Using VASP 6.6.1 at the PBE+U level, we computed the band gap on the k-point mesh, formation energy and maximum atomic spin moment of 8 crystals that contain niobium. The table collects these results. A gap below 0.1 eV counts as zero.

```json
[
  {"crystal": "Li3Eu2NbC4", "structure": "C2/c", "gap on the k-point mesh (eV)": 0.00, "formation energy (eV/atom)": 0.016, "max. spin moment of an atom (μB)": 6.7},
  {"crystal": "GdNb2CuPd8", "structure": "I4/mmm", "gap on the k-point mesh (eV)": 0.00, "formation energy (eV/atom)": -0.453, "max. spin moment of an atom (μB)": 6.9},
  {"crystal": "SrNbNi4O8", "structure": "P4/m", "gap on the k-point mesh (eV)": 0.00, "formation energy (eV/atom)": -1.423, "max. spin moment of an atom (μB)": 1.6},
  {"crystal": "Nb2NiPb2O8", "structure": "P2_1/m", "gap on the k-point mesh (eV)": 2.78, "formation energy (eV/atom)": -2.248, "max. spin moment of an atom (μB)": 1.8},
  {"crystal": "Nb2Mn2Co2O9", "structure": "P1", "gap on the k-point mesh (eV)": 1.99, "formation energy (eV/atom)": -2.312, "max. spin moment of an atom (μB)": 4.6},
  {"crystal": "NbV3O8", "structure": "Cm", "gap on the k-point mesh (eV)": 0.46, "formation energy (eV/atom)": -2.639, "max. spin moment of an atom (μB)": 1.8},
  {"crystal": "Mg2Nb2NiO8", "structure": "C2/c", "gap on the k-point mesh (eV)": 3.32, "formation energy (eV/atom)": -2.806, "max. spin moment of an atom (μB)": 1.8},
  {"crystal": "GdNbO4", "structure": "C2/c", "gap on the k-point mesh (eV)": 3.53, "formation energy (eV/atom)": -3.529, "max. spin moment of an atom (μB)": 6.8}
]
```

No crystal in the table exceeds Li3Eu2NbC4 in formation energy (0.016 eV/atom), and none falls below GdNbO4 (−3.529 eV/atom). In most cases, the crystal with the larger band gap on the k-point mesh has the lower formation energy. Nb2NiPb2O8 and NbV3O8 go against this. The band gap on the k-point mesh is larger for Nb2NiPb2O8 (2.78 eV) than for NbV3O8 (0.46 eV), whereas the formation energy of Nb2NiPb2O8, −2.248 eV/atom, is higher than that of NbV3O8, −2.639 eV/atom.